The 7 sheets that contain boron in the table are listed with their layer spacing and mean nearest-neighbour distance. These were obtained from calculations with LDA in CP2K.

\begin{tabular}{lrrr}
\hline
crystal & form & layer spacing (Å) & mean nearest-neighbour distance (Å) \\
\hline
BN & 3 layers & 3.241 & 1.438 \\
NiBBiN & 2 layers & 7.793 & 1.865 \\
BSb & parallel, Sb over B & 3.043 & 2.185 \\
B2TeC & 2 layers & 6.250 & 1.783 \\
BAs & 2 layers & 3.634 & 1.926 \\
GaB3AsN3 & 2 layers & 6.648 & 1.555 \\
B4PN3 & 3 layers & 3.811 & 1.502 \\
\hline
\end{tabular}

Between the layer spacing and the mean nearest-neighbour distance there is no clear relation in this data.